## Computed c-axis Drude plasma energy and basal-plane product of resistivity and mean free path for crystals that contain nitrogen

Here we collect c-axis Drude plasma energy and basal-plane product of resistivity and mean free path of 18 crystals that contain nitrogen, each value calculated with PBEsol using the unnamed plane-wave code.

```
crystal          c-axis Drude plasma energy (eV)  basal-plane product of resistivity and mean free path (×10⁻¹⁶ Ω m²)
HfGeN2 (P-6m2)                               2.5                                                               46.557
HfTaCN (P3m1)                                5.0                                                               28.425
Hf3N2 (R-3m)                                 3.8                                                               24.957
Nb2MoCN2 (P3m1)                              1.6                                                               22.517
Zr2RuN3 (P-3m1)                              5.5                                                               14.136
Zr3CN (R3m)                                  2.4                                                               13.572
Ti2CN (R3m)                                  4.3                                                               12.444
Mo2AsN (P-6m2)                               6.3                                                               12.158
TiTa2N3 (P-6m2)                              1.7                                                               12.051
TiTa3N2 (P3m1)                               5.9                                                               11.993
Zr2TaC2N (P3m1)                              5.0                                                               10.593
ZrTiCN (R3m)                                 6.3                                                               10.021
ScVN2 (R-3m)                                 3.4                                                                9.643
TaMoN (P4/nmm)                               2.8                                                                9.124
TaWN2 (P-6m2)                                6.0                                                                8.396
Al2N (I4_1/amd)                              4.0                                                                7.663
TaMoN (P3m1)                                 7.2                                                                7.365
TiWN (P4/nmm)                                2.3                                                                5.575
```

HfGeN2 has the largest basal-plane product of resistivity and mean free path in the table, at 46.557 ×10⁻¹⁶ Ω m², and TiWN the smallest, at 5.575 ×10⁻¹⁶ Ω m². In this table the c-axis Drude plasma energy and the basal-plane product of resistivity and mean free path show no clear relation. Mean basal-plane product of resistivity and mean free path: 33.313 ×10⁻¹⁶ Ω m² for the 3 crystals that contain hafnium, 11.150 ×10⁻¹⁶ Ω m² for all others.